# Data on density of states near the Fermi level, degree of spin polarisation near the Fermi level and maximum atomic spin moment for crystals that contain ruthenium

For 8 crystals that contain ruthenium, the table reports density of states near the Fermi level, degree of spin polarisation near the Fermi level and maximum atomic spin moment. All entries come from r2SCAN calculations run in VASP. Prior to these calculations, PBEsol was used to relax the structures.

| crystal | DOS within 0.2 eV of the Fermi level (states/eV per atom) | degree of spin polarisation (%) | max. spin moment of an atom (μB) |
|---|---|---|---|
| Co2Ru (C2/m) | 1.04 | 18 | 1.80 |
| SrRuO3 (Imma) | 0.24 | 99 | 1.43 |
| CoRu3Si3Ge (Pm) | 0.51 | 23 | 0.82 |
| Ba2RuSnO6 (Fm-3m) | 0.46 | 92 | 1.48 |
| CaRu2GeO6 (Fm-3m) | 0.20 | 73 | 1.41 |
| LiRu3Si2 (P6/mmm) | 0.70 | 22 | 0.83 |
| ZrRuPb2O6 (I4/m) | 0.27 | 100 | 1.46 |
| AlRuBi2O6 (R-3) | 0.40 | 100 | 0.77 |

Sorting by density of states near the Fermi level shows a tendency: the higher the density of states near the Fermi level, the lower the degree of spin polarisation near the Fermi level, with some departures. For AlRuBi2O6 (density of states near the Fermi level 0.40 states/eV per atom, degree of spin polarisation near the Fermi level 100 %) and CaRu2GeO6 (density of states near the Fermi level 0.20 states/eV per atom, degree of spin polarisation near the Fermi level 73 %), the tendency fails: the higher density of states near the Fermi level belongs to AlRuBi2O6, yet its degree of spin polarisation near the Fermi level is higher. The 5 crystals that contain oxygen have a mean degree of spin polarisation near the Fermi level of 93 %, the others one of 21 %.